Densities for a set of crystals of space group P6/mmm

The table below lists the densities of 8 crystals of space group P6/mmm, calculated with PBE+D4 in VASP. Unlike the other columns, the mean atomic mass is simply worked out from the formula.

| crystal | density (g/cm³) | mean atomic mass (u) |
|---|---|---|
| MgB2 | 2.7 | 15.31 |
| TiB2 | 4.6 | 23.16 |
| ZrB2 | 6.2 | 37.61 |
| Ti | 4.7 | 47.87 |
| HfB2 | 11.4 | 66.70 |
| Ge | 6.5 | 72.63 |
| Y2Mo | 6.7 | 91.25 |
| TaN | 14.1 | 97.48 |

In most cases, the crystal with the higher mean atomic mass also has the higher density. Against the tendency, the density of Ti is lower than that of ZrB2 (4.7 g/cm³ against 6.2 g/cm³), even though Ti has the higher mean atomic mass (47.87 u against 37.61 u). The lower density of Ti comes from the room its atoms take up. The volume per atom is 16.8 Å³ for Ti and 10.0 Å³ for ZrB2, and this outweighs the heavier atoms of Ti, because density is mean atomic mass divided by volume per atom. Down one group (TiB2 4.6 g/cm³, ZrB2 6.2 g/cm³, HfB2 11.4 g/cm³), the density increases without exception.